We calculated the work function and surface energy of 9 films with (11-20) faces. The method was PBE. The calculations ran in Quantum ESPRESSO.

```
crystal         crystal structure    film  work function (eV)  surface energy (J/m²)
GaAlN2(11-20)                R-3m   4.4 Å                 4.5                   2.53
LiCoO2(11-20)              P6_3mc   4.3 Å                 4.5                   1.85
Hf2PN(11-20)                 R-3m   5.1 Å                 4.0                   1.61
AuPd(11-20)                  R-3m   5.7 Å                 5.2                   1.31
MgHf(11-20)               WC type   7.6 Å                 3.5                   1.31
Zn(11-20)                     hcp   9.2 Å                 4.2                   1.02
Ag3Au(11-20)                 R-3m   4.4 Å                 4.5                   0.93
ZnPtSn2(11-20)              P-3m1   6.6 Å                 4.4                   0.75
Bi(11-20)                    R-3m  11.4 Å                 4.2                   0.35
```

AuPd(11-20) has the largest work function, with 5.2 eV. MgHf(11-20) has the smallest, with 3.5 eV. In this table the work function and the surface energy show no clear relation.